The table lists 7 crystals of space group P31m that contain tin with their density, Young's modulus and lattice parameter c. I calculated all values with PET-OMat-S in UPET.

| crystal | density (g/cm³) | Young's modulus (GPa) | c (Å) |
|---|---|---|---|
| Si6GeSn5 | 4.31 | 90.59 | 6.94 |
| Si6Ge5Sn | 3.94 | 115.79 | 6.59 |
| SiGe6Sn5 | 5.15 | 81.13 | 7.07 |
| Si8GeSn3 | 3.73 | 101.54 | 6.73 |
| Si5Sn | 3.17 | 118.90 | 6.57 |
| Si5SnC6 | 4.05 | 373.52 | 5.20 |
| Si5Ge4Sn3 | 4.31 | 94.83 | 6.81 |

- The highest density in the table belongs to SiGe6Sn5, at 5.15 g/cm³, and the lowest to Si5Sn, at 3.17 g/cm³.
- On the whole, the lattice parameter c follows the density: a higher density mostly comes with a larger lattice parameter c.
- Compare Si5SnC6 with Si8GeSn3: Si5SnC6 has the higher density (4.05 g/cm³ versus 3.73 g/cm³), but a lattice parameter c (5.20 Å) that is smaller than that of Si8GeSn3 (6.73 Å).